Formation energy and band gap of crystals of space group P1

The formation energy and band gap shown here for 16 crystals of space group P1 were obtained by calculation, with r2SCAN as the method and VASP as the program. The mean atomic mass comes straight from the formula and is not an outcome of the calculations.

```
crystal,mean atomic mass (u),formation energy (eV/atom),band gap (eV)
Si3SnO8,27.6,-2.60,4.4
Na6B2Se5S,41.9,-1.00,2.5
Ta3VO10,53.8,-2.93,2.3
In2CdSe3S,87.3,-0.74,1.5
AlAgTeS,73.6,-0.64,1.5
Mg3ZnCd4O8,44.7,-1.87,1.2
Be2SiGeAs2P2,41.3,-0.33,0.9
ZnCd6HgSe8,98.3,-0.69,0.9
GaIn5As2P4,76.5,-0.39,0.8
Ga2In4As3P3,76.4,-0.39,0.7
Si3Ge5SnPb,77.3,0.09,0.5
MgTiS3,33.7,-1.46,0.4
TaNbSe5,95.5,-0.61,0.3
SiGe2Pb,95.1,0.20,0.0
Nb2PtIrW2Mo2,141.6,-0.20,0.0
Cu2Au3Sn,139.5,0.00,0.0
```

The mean band gap is 2.6 eV for the 3 crystals that contain oxygen and 0.8 eV for all the others. If we compare the band gap with the formation energy, the one generally rises as the other falls, though not in every case. One exception is Be2SiGeAs2P2 compared with MgTiS3. Although the band gap of Be2SiGeAs2P2 is larger, at 0.9 eV against 0.4 eV, its formation energy of −0.33 eV/atom is higher than the −1.46 eV/atom of MgTiS3.

It should be said that such calculations cannot tell us whether each of these crystals can actually be made. Some are known only on paper.